The density and mean nearest-neighbour distance given below for 10 crystals that contain bromine were obtained from LDA calculations performed with GPAW.

```json
[
  {"crystal": "NbPBr", "structure": "P3m1", "density (g/cm³)": 5.8, "mean nearest-neighbour distance (Å)": 2.5200},
  {"crystal": "Y3C2Br", "structure": "P-3m1", "density (g/cm³)": 5.6, "mean nearest-neighbour distance (Å)": 2.5131},
  {"crystal": "Cs2AgBiBr6", "structure": "Fm-3m", "density (g/cm³)": 5.3, "mean nearest-neighbour distance (Å)": 2.9435},
  {"crystal": "CsSnI2Br", "structure": "P4/mmm", "density (g/cm³)": 4.7, "mean nearest-neighbour distance (Å)": 3.1712},
  {"crystal": "Ga4As2BrCl", "structure": "Pm", "density (g/cm³)": 4.3, "mean nearest-neighbour distance (Å)": 2.4311},
  {"crystal": "K4I2BrCl", "structure": "P2_1/m", "density (g/cm³)": 3.2, "mean nearest-neighbour distance (Å)": 3.1816},
  {"crystal": "Ca4SiI2Br2", "structure": "P-42m", "density (g/cm³)": 3.1, "mean nearest-neighbour distance (Å)": 2.9350},
  {"crystal": "K4BrCl3", "structure": "Pmmm", "density (g/cm³)": 2.9, "mean nearest-neighbour distance (Å)": 3.1421},
  {"crystal": "Mg2PBr", "structure": "P-6m2", "density (g/cm³)": 2.8, "mean nearest-neighbour distance (Å)": 2.6184},
  {"crystal": "Mg2PBr", "structure": "R3m", "density (g/cm³)": 2.6, "mean nearest-neighbour distance (Å)": 2.4675}
]
```

Within this set, the density shows no systematic dependence on the mean nearest-neighbour distance. The values of density span the interval between 2.6 g/cm³, for Mg2PBr (R3m), and 5.8 g/cm³, for NbPBr. CsSnI2Br (3.1712 Å) and K4I2BrCl (3.1816 Å) differ little in mean nearest-neighbour distance. Their densities, 4.7 g/cm³ and 3.2 g/cm³, are however clearly distinct.